## Crystals of space group Cm and their mean nearest-neighbour distance, transverse speed of sound and estimated Vickers hardness

The table below lists the mean nearest-neighbour distance, transverse speed of sound and estimated Vickers hardness of 10 crystals of space group Cm, as calculated with MACE-MPA-0 in MACE. Mean atomic masses are fixed by the chemical formula and therefore require no calculation.

| crystal | mean atomic mass (u) | mean nearest-neighbour distance (Å) | transverse speed of sound (km/s) | estimated Vickers hardness (GPa) |
|---|---|---|---|---|
| AlGa2In3Sb6 | 103.5 | 2.7433 | 2.01 | 3.19 |
| GaIn5SbAs5 | 95.0 | 2.6394 | 2.04 | 3.32 |
| Al2Ga5InAs8 | 69.8 | 2.4882 | 2.53 | 4.62 |
| AlGa2As3 | 65.2 | 2.4790 | 2.67 | 4.92 |
| Al4GaAs5 | 55.2 | 2.4763 | 2.99 | 5.27 |
| Al5InAs5P | 54.6 | 2.4642 | 2.95 | 5.01 |
| Si7Ge5 | 46.6 | 2.3856 | 3.51 | 6.70 |
| Al2Ga3AsP4 | 46.2 | 2.3888 | 3.44 | 6.43 |
| AlGa3P2N2 | 40.8 | 2.0799 | 3.09 | 6.21 |
| Si5GeSnC5 | 32.7 | 1.9737 | 4.29 | 11.57 |

The transverse speed of sound ranges from 2.01 km/s for AlGa2In3Sb6 to 4.29 km/s for Si5GeSnC5. The ranking by estimated Vickers hardness coincides entirely with the ranking by transverse speed of sound. For the 4 crystals that contain indium, the transverse speed of sound averages 2.38 km/s. The other crystals have a mean value of 3.33 km/s. Not every crystal considered here is necessarily one that can be made, because calculations of this kind do not show this, and some exist only on paper.